**Films that contain gallium compared by band gap, mean nearest-neighbour distance and surface energy**

For 10 films that contain gallium, the band gap, mean nearest-neighbour distance and surface energy below were calculated with PBEsol in the unnamed code.

```json
[
  {"crystal": "MnGaNi2(100)", "crystal structure": "I4/mmm", "film": "3.7 Å", "band gap (eV)": 0.0, "mean nearest-neighbour distance (Å)": 2.4080, "surface energy (J/m²)": 2.07},
  {"crystal": "Ti3Ga(0001)", "crystal structure": "P6_3/mmc", "film": "11.5 Å", "band gap (eV)": 0.0, "mean nearest-neighbour distance (Å)": 2.7417, "surface energy (J/m²)": 2.17},
  {"crystal": "YGa3Pt(100)", "crystal structure": "I-4m2", "film": "8.1 Å", "band gap (eV)": 0.0, "mean nearest-neighbour distance (Å)": 2.6098, "surface energy (J/m²)": 1.34},
  {"crystal": "AlGaInSb3(100)", "crystal structure": "Imm2", "film": "11.1 Å", "band gap (eV)": 0.4, "mean nearest-neighbour distance (Å)": 2.6793, "surface energy (J/m²)": 0.52},
  {"crystal": "GaInSbAs(11-20)", "crystal structure": "P3m1", "film": "10.7 Å", "band gap (eV)": 0.8, "mean nearest-neighbour distance (Å)": 2.5337, "surface energy (J/m²)": 0.47},
  {"crystal": "GaInAsP(010)", "crystal structure": "Cm", "film": "10.2 Å", "band gap (eV)": 0.8, "mean nearest-neighbour distance (Å)": 2.4237, "surface energy (J/m²)": 0.65},
  {"crystal": "Al2GaInP4(11-20)", "crystal structure": "R3m", "film": "9.8 Å", "band gap (eV)": 1.0, "mean nearest-neighbour distance (Å)": 2.3656, "surface energy (J/m²)": 0.84},
  {"crystal": "Ga2In3As2P3(11-20)", "crystal structure": "R3m", "film": "8.2 Å", "band gap (eV)": 1.1, "mean nearest-neighbour distance (Å)": 2.4628, "surface energy (J/m²)": 0.62},
  {"crystal": "Al2GaIn2P5(11-20)", "crystal structure": "R3m", "film": "4.0 Å", "band gap (eV)": 1.9, "mean nearest-neighbour distance (Å)": 2.3368, "surface energy (J/m²)": 0.65},
  {"crystal": "SrAlGaS4(100)", "crystal structure": "P4/nbm", "film": "11.0 Å", "band gap (eV)": 2.7, "mean nearest-neighbour distance (Å)": 2.3772, "surface energy (J/m²)": 0.29}
]
```

The surface energy ranges from 0.29 J/m² for SrAlGaS4(100) to 2.17 J/m² for Ti3Ga(0001). Where the surface energy is higher, the band gap is mostly smaller. Compare Al2GaIn2P5(11-20) and GaInSbAs(11-20): the surface energy is 0.65 J/m² against 0.47 J/m², the band gap 1.9 eV against 0.8 eV, so Al2GaIn2P5(11-20) combines a higher surface energy with a band gap that is larger. Mean surface energy: 0.62 J/m² for the 6 crystals that contain indium, 1.47 J/m² for the rest.